Crystals that contain niobium compared by Young's modulus and mean nearest-neighbour distance

The table covers 9 crystals that contain niobium. For each one it lists the Young's modulus and mean nearest-neighbour distance, as calculated in UPET 0.3.1 with PET-MAD-S 1.6.

| crystal | structure | Young's modulus (GPa) | mean nearest-neighbour distance (Å) |
|---|---|---|---|
| HfNbN2 | P-6m2 | 433.5 | 2.2274 |
| NbWSi4 | P2_1/m | 366.5 | 2.6199 |
| Ta3Nb3CN2 | P3 | 266.0 | 2.1621 |
| TaNb2C3 | R32 | 224.2 | 2.2650 |
| Zr2Nb2CN | P4mm | 214.3 | 2.2039 |
| NbVSi2 | Pmmm | 175.2 | 2.5379 |
| Nb6AlGa | P-4m2 | 138.8 | 2.6618 |
| TaNbPd2 | Pmma | 125.5 | 2.7065 |
| Nb6AuIr | Pm-3 | 105.3 | 2.6482 |

If we sort the table by Young's modulus, HfNbN2 comes out on top with 433.5 GPa and Nb6AuIr at the bottom with 105.3 GPa. Here mean nearest-neighbour distance and Young's modulus tend to go in opposite directions: where the mean nearest-neighbour distance is larger, the Young's modulus is mostly lower. A counterexample is NbWSi4, which has a larger mean nearest-neighbour distance than Zr2Nb2CN (2.6199 Å against 2.2039 Å) and still a Young's modulus that is higher (366.5 GPa against 214.3 GPa). If we split the table, the 3 crystals that contain nitrogen average 304.6 GPa in Young's modulus, and the rest average 189.2 GPa.